## Computed maximum shift of a host atom and outward shift of the neighbours for a set of point defects in crystals that contain copper

This table gives calculated maximum shift of a host atom and outward shift of the neighbours for 9 point defects in crystals that contain copper. The method is PBEsol, and the program is VASP 6.6.1.

```
crystal,crystal structure,defect,max. shift of a host atom (Å),mean outward shift of neighbours (Å)
Al4NiCuW2,P4/mmm,"Cu vacancy, cell of 31 atoms",0.02,-0.008
Ta2Cu3Ag,P3m1,"Cu-on-Ag antisite, cell of 24 atoms",0.09,-0.032
MgCuSn,half-Heusler,"Sn vacancy, cell of 23 atoms",0.12,0.122
Ga2CuAgSe4,I-4,"Cu vacancy, cell of 31 atoms",0.15,-0.123
CuInS2,P6_3/mmc,"S vacancy, cell of 31 atoms",1.17,-0.204
Cu5Pt,Cmmm,"Cu vacancy (site 2 of 3), cell of 35 atoms",0.05,-0.023
Ba2LaCu3O6,P4/mmm,"O vacancy (5-fold site), cell of 23 atoms",0.16,-0.160
Al8CuPtW2,P4/mmm,"Pt-on-Al antisite, cell of 24 atoms",0.20,-0.059
BaGaCuP2,I-4m2,"Ga-on-Cu antisite, cell of 25 atoms",0.15,-0.030
```

As a rule, though not without exceptions, a larger outward shift of the neighbours goes with a smaller maximum shift of a host atom in this table. The Sn vacancy in MgCuSn and the Cu vacancy in Cu5Pt go against the tendency. With 0.122 Å against −0.023 Å, the outward shift of the neighbours of the Sn vacancy in MgCuSn is larger, while its maximum shift of a host atom, 0.12 Å, is larger than that of the Cu vacancy in Cu5Pt, 0.05 Å. The largest outward shift of the neighbours belongs to the Sn vacancy in MgCuSn (0.122 Å), the smallest outward shift of the neighbours to the S vacancy in CuInS2 (−0.204 Å).